Crystals of space group P-3m1: minimum direct gaps

The minimum direct gaps in this table were calculated for 8 crystals of space group P-3m1 with HSE06+D3(BJ). The calculations were run in VASP. The crystal structures had been relaxed with PBE before these calculations. The mean atomic mass follows from the formula, so it is not a calculated result.

```
crystal   minimum direct gap (eV)  mean atomic mass (u)
Zn2PbN2                     0.186                  73.2
CsAu3O2                     3.093                 126.0
CaZn2N2                     1.738                  39.8
CsLi3O2                     3.379                  31.0
MgZn2N2                     1.289                  36.6
SrZn2N2                     1.506                  49.3
BaMg2Sb2                    2.103                  85.9
CsAg3O2                     2.651                  81.4
```

CsLi3O2 shows the largest minimum direct gap in the table (3.379 eV), while the smallest belongs to Zn2PbN2 (0.186 eV). No clear connection between the mean atomic mass and the minimum direct gap can be seen among these crystals. Moving one element down its group gives the series MgZn2N2 1.289 eV, CaZn2N2 1.738 eV, SrZn2N2 1.506 eV, and along it the minimum direct gap changes direction. Among the 3 crystals that contain oxygen, the minimum direct gap averages 3.041 eV, while the others average 1.364 eV.